Calculated band gaps are tabulated for 18 crystals that contain magnesium. Calculations were done with SCAN in VASP. A separate r2SCAN relaxation preceded these calculations. The mean atomic mass is given by the chemical formula alone and was not calculated.

```
crystal      structure  band gap (eV)  mean atomic mass (u)
MgAl2Ga          I-4m2           0.00                    37
MgTi2Ga          I-4m2           0.00                    47
Mg2Co3Cu3C2      P-4m2           0.00                    44
MgCdGe2O4         P4mm           0.50                    43
MgSnSeC           Pmm2           0.62                    58
MgZnCd2O4           Pm           0.88                    47
MgZn2PbTe4       P-4m2           0.93                   109
Mg6Te5Se          Cmmm           0.99                    72
MgCd2Se3          P3m1           1.42                    81
Mg2PbS3          P-3m1           1.51                    59
MgZn2O3           P3m1           1.62                    34
Mg2In2O5      P6_3/mmc           1.94                    40
MgC2            I4/mmm           1.99                    16
MgZn2Se3          P3m1           2.03                    65
Mg3Zn3Se2S4       P3m1           2.27                    46
Mg3ZnTe4         P-43m           2.30                    81
MgZnO2          Pmc2_1           2.58                    30
Mg4BeSe5           I-4           3.41                    50
```

The mean atomic mass and the band gap appear unrelated here.